Fermi velocity, formation energy and maximum atomic spin moment of crystals of space group P4/mmm

This report covers 7 crystals of space group P4/mmm. Their Fermi velocity, formation energy and maximum atomic spin moment were obtained from LDA calculations carried out with GPAW 26.7.0. The mean atomic mass in the table is not a result of the calculations but follows directly from the formula.

<table>
<tr><th>crystal</th><th>mean atomic mass (u)</th><th>mean Fermi velocity (×10⁵ m/s)</th><th>formation energy (eV/atom)</th><th>max. spin moment of an atom (μB)</th></tr>
<tr><td>CoNiC2</td><td>35.4</td><td>3.8</td><td>1.2584</td><td>0.673</td></tr>
<tr><td>FeNi</td><td>57.3</td><td>3.8</td><td>-0.0382</td><td>2.277</td></tr>
<tr><td>MnNiAg2</td><td>82.3</td><td>3.8</td><td>0.4081</td><td>3.563</td></tr>
<tr><td>FeCu</td><td>59.7</td><td>3.6</td><td>0.1794</td><td>2.243</td></tr>
<tr><td>MnZnS2</td><td>46.1</td><td>5.5</td><td>-0.4792</td><td>3.498</td></tr>
<tr><td>MnZn2Ni</td><td>61.1</td><td>3.9</td><td>-0.0389</td><td>2.399</td></tr>
<tr><td>FePd</td><td>81.1</td><td>4.8</td><td>0.0104</td><td>2.731</td></tr>
</table>

A lower Fermi velocity is usually found in the crystals with a higher formation energy, although not in every case. An example that breaks the trend is CoNiC2, which has a higher formation energy than FeCu (1.2584 eV/atom and 0.1794 eV/atom) but a Fermi velocity that is higher (3.8 ×10⁵ m/s and 3.6 ×10⁵ m/s). In the Fermi velocity column the two ends are MnZnS2 and FeCu: MnZnS2 has the highest Fermi velocity with 5.5 ×10⁵ m/s, and FeCu the lowest Fermi velocity with 3.6 ×10⁵ m/s. For the 4 crystals that contain nickel, the Fermi velocity averages 3.8 ×10⁵ m/s, compared with 4.6 ×10⁵ m/s for all the others.